The following 7 films that contain cadmium were calculated with PET-MAD-S 1.6 in UPET, and the table reports their surface energy and mean nearest-neighbour distance.

```json
[
  {"crystal": "CdSnAsP(11-20)", "crystal structure": "R3m", "film": "4.2 Å", "surface energy (J/m²)": 0.499, "mean nearest-neighbour distance (Å)": 2.48},
  {"crystal": "CdHgS2(11-20)", "crystal structure": "P3m1", "film": "8.3 Å", "surface energy (J/m²)": 0.305, "mean nearest-neighbour distance (Å)": 2.48},
  {"crystal": "CdS(110)", "crystal structure": "zinc blende", "film": "10.4 Å", "surface energy (J/m²)": 0.462, "mean nearest-neighbour distance (Å)": 2.49},
  {"crystal": "ZnCd3Se4(11-20)", "crystal structure": "P3m1", "film": "4.2 Å", "surface energy (J/m²)": 0.284, "mean nearest-neighbour distance (Å)": 2.50},
  {"crystal": "Cd2PI(11-20)", "crystal structure": "P3m1", "film": "10.9 Å", "surface energy (J/m²)": 0.278, "mean nearest-neighbour distance (Å)": 2.58},
  {"crystal": "SrCdSi3(100)", "crystal structure": "I4mm", "film": "4.6 Å", "surface energy (J/m²)": 0.494, "mean nearest-neighbour distance (Å)": 2.64},
  {"crystal": "SrCd2Sb2(11-20)", "crystal structure": "P-3m1", "film": "7.1 Å", "surface energy (J/m²)": 0.580, "mean nearest-neighbour distance (Å)": 2.94}
]
```

CdHgS2(11-20) and CdS(110) have nearly the same mean nearest-neighbour distance (2.48 Å and 2.49 Å) but clearly different surface energies (0.305 J/m² and 0.462 J/m²). In this set of crystals, the surface energy shows no clear dependence on the mean nearest-neighbour distance.